Calculations with r2SCAN+D3(BJ) in GPAW give the lattice parameter a, density and band gap of 10 crystals of space group I-42d, collected in the table.

```
crystal  a (Å)  density (g/cm³)  band gap (eV)
Ga2GeSe  5.706              5.1          0.942
LiInTe2  6.430              4.8          1.982
SnS2     5.627              3.7          2.236
Al2GeSe  5.704              3.6          1.524
SiSe2    5.758              4.1          2.746
AlAgTe2  6.329              5.4          1.761
Ga2SiSe  5.667              4.4          1.422
SiS2     5.444              2.4          3.351
AlCuTe2  6.005              5.3          1.765
GeS2     5.535              3.3          2.823
```

The largest lattice parameter a belongs to LiInTe2 (6.430 Å), the smallest to SiS2 (5.444 Å). Crystals with a larger lattice parameter a tend to have a higher density as well. The trend does not hold for LiInTe2 and AlCuTe2. Although the lattice parameter a of LiInTe2 is larger (6.430 Å versus 6.005 Å), its density, 4.8 g/cm³, is lower than that of AlCuTe2, 5.3 g/cm³. The lattice parameter a grows steadily as one element descends its group: SiS2 5.444 Å, GeS2 5.535 Å, SnS2 5.627 Å.